# Crystals of space group C2/m that contain nickel: mean nearest-neighbour distance and degree of spin polarisation near the Fermi level

The table below lists mean nearest-neighbour distance and degree of spin polarisation near the Fermi level for 10 crystals of space group C2/m that contain nickel, calculated with PBEsol in VASP. Note on the mass column: it is determined by the formula and involves no calculation.

```
crystal   mean nearest-neighbour distance (Å)  mean atomic mass (u)  degree of spin polarisation (%)
NaNiO2                                  2.004                 28.42                             86.6
FeNiB8                                  1.753                 20.10                             20.4
Ni3Pt2                                  2.535                113.25                             56.5
CoNi6                                   2.439                 58.73                             76.0
Co2NiPt3                                2.582                126.97                             63.8
Fe3Ni2Pd                                2.460                 65.22                             56.4
FeNi4Pd2                                2.479                 71.92                             73.5
CoNiRu                                  2.444                 72.90                             16.9
NiAu                                    2.536                127.83                             57.3
FeNi                                    2.425                 57.27                             57.5
```

Sorted by mean atomic mass, the degree of spin polarisation near the Fermi level values are scattered without a clear pattern.